### Calculated band gap and mean nearest-neighbour distance for films that contain magnesium

The table lists band gap and mean nearest-neighbour distance for 9 films that contain magnesium, calculated with r2SCAN in GPAW 26.7.0.

\begin{tabular}{lrrrr}
\hline
crystal & crystal structure & film & band gap (eV) & mean nearest-neighbour distance (Å) \\
\hline
MgO(001) & rock salt & 4.2 Å & 3.99 & 2.1036 \\
MgS(001) & rock salt & 15.5 Å & 3.50 & 2.5702 \\
MgCdSeS(11-20) & P3m1 & 4.2 Å & 3.24 & 2.4313 \\
MgSe(001) & rock salt & 16.3 Å & 2.58 & 2.6941 \\
MgC2(001) & I4/mmm & 16.9 Å & 2.35 & 1.5672 \\
LiMgAs(110) & half-Heusler & 4.4 Å & 2.00 & 2.5798 \\
Mg2Si(111) & antifluorite & 7.3 Å & 1.01 & 2.7059 \\
MgSnAs2(110) & I-42d & 6.5 Å & 0.72 & 2.5747 \\
MgScGa(110) & half-Heusler & 6.8 Å & 0.00 & 2.7497 \\
\hline
\end{tabular}

As the band gap rises, the mean nearest-neighbour distance mostly falls. Compared with MgC2(001), MgS(001) has the larger band gap (3.50 eV against 2.35 eV), yet its mean nearest-neighbour distance of 2.5702 Å is larger than the 1.5672 Å of MgC2(001). Likewise, MgSe(001) has a larger band gap than MgSnAs2(110) (2.58 eV against 0.72 eV), and its mean nearest-neighbour distance (2.6941 Å) is nonetheless larger than that of MgSnAs2(110) (2.5747 Å). The largest band gap belongs to MgO(001), at 3.99 eV. The smallest band gap belongs to MgScGa(110), at 0.00 eV.